The table lists the maximum atomic spin moment and ionisation energy of 8 films that contain barium, calculated with HSE06 in the unnamed code. All structures used here had first been relaxed with PBEsol.

| crystal | crystal structure | film | max. spin moment of an atom (μB) | ionisation energy (eV) |
|---|---|---|---|---|
| Ba2TiMnSe6(10-10) | – | 12 Å, Se at the surface | 3.50 | 4.308 |
| Ba2TiMnSe5S(10-10) | – | 12 Å, S at the surface | 3.45 | 4.252 |
| Ba2CoAg2Se2O2(100) | I4/mmm | 6.0 Å | 2.60 | 3.528 |
| Ba3IrO6(010) | – | 12 Å, O at the surface | 1.45 | 4.841 |
| Ba3IrSO5(010) | – | 12 Å, S at the surface | 1.38 | 4.591 |
| Ba3IrSeO5(010) | – | 12 Å, Se at the surface | 1.37 | 4.631 |
| Ba2CuP2O8(001) | – | 13 Å, O at the surface | 0.77 | 6.713 |
| Ba2CuP2S2O6(001) | – | 13 Å, S at the surface | 0.76 | 7.154 |

Of the crystals in the table, Ba2TiMnSe6(10-10) has the largest maximum atomic spin moment, 3.50 μB, and Ba2CuP2S2O6(001) the smallest maximum atomic spin moment, 0.76 μB. A higher ionisation energy is, for the most part, accompanied by a smaller maximum atomic spin moment. Compare Ba2TiMnSe6(10-10) and Ba2CoAg2Se2O2(100): the first has the higher ionisation energy, 4.308 eV against 3.528 eV, but its maximum atomic spin moment is larger, 3.50 μB against 2.60 μB. Taking the 4 crystals that contain selenium as a group, their mean maximum atomic spin moment is 2.73 μB, against 1.09 μB for all others.